## Overview of density of states near the Fermi level and Fermi velocity for crystals that contain tellurium

Below are 16 crystals that contain tellurium with their density of states near the Fermi level and Fermi velocity, as calculated in FLEUR MaX-R8.1 with PBE. The crystal structures had been relaxed with PBEsol before these calculations. The mean atomic mass is simply derived from the formula, so it does not depend on the calculations.

| crystal | DOS within 0.2 eV of the Fermi level (states/eV per atom) | mean Fermi velocity (×10⁵ m/s) | mean atomic mass (u) |
|---|---|---|---|
| GaTe (rock salt) | 0.4 | 11.73 | 98.66 |
| HgTe (I-4m2) | 0.4 | 11.05 | 164.09 |
| InTe (rock salt) | 0.5 | 9.97 | 121.21 |
| GaInTe2 (R-3m) | 0.4 | 9.17 | 109.94 |
| LuTe (rock salt) | 0.5 | 8.20 | 151.28 |
| Hg2TeSe (P4/mmm) | 0.5 | 6.90 | 151.94 |
| Cd2TeS (P4/mmm) | 0.2 | 5.51 | 96.12 |
| PtTeSe (P3m1) | 0.3 | 5.36 | 133.88 |
| ScTe (NiAs type) | 0.8 | 3.22 | 86.28 |
| TaVTe2 (R-3m) | 1.2 | 3.11 | 121.77 |
| YAgTeO (P3m1) | 0.3 | 2.99 | 85.09 |
| Fe2TeSe (P-6m2) | 1.0 | 2.80 | 79.57 |
| Fe2TeO (R-3m) | 0.8 | 2.78 | 63.82 |
| FeTe (rock salt) | 2.2 | 2.23 | 91.72 |
| KNdTe2 (R-3m) | 1.3 | 0.86 | 109.63 |
| RbNdTe2 (R-3m) | 1.3 | 0.85 | 121.23 |

The highest Fermi velocity in the table belongs to GaTe (11.73 ×10⁵ m/s), the lowest Fermi velocity to RbNdTe2 (0.85 ×10⁵ m/s). There is a rough trend that the Fermi velocity is lower where the density of states near the Fermi level is higher.

InTe and YAgTeO do not follow this. The density of states near the Fermi level of InTe is higher (0.5 states/eV per atom versus 0.3 states/eV per atom), but its Fermi velocity of 9.97 ×10⁵ m/s is higher than the 2.99 ×10⁵ m/s of YAgTeO. Looking at the 3 crystals that contain iron, their Fermi velocity averages 2.60 ×10⁵ m/s. The other crystals average 6.07 ×10⁵ m/s.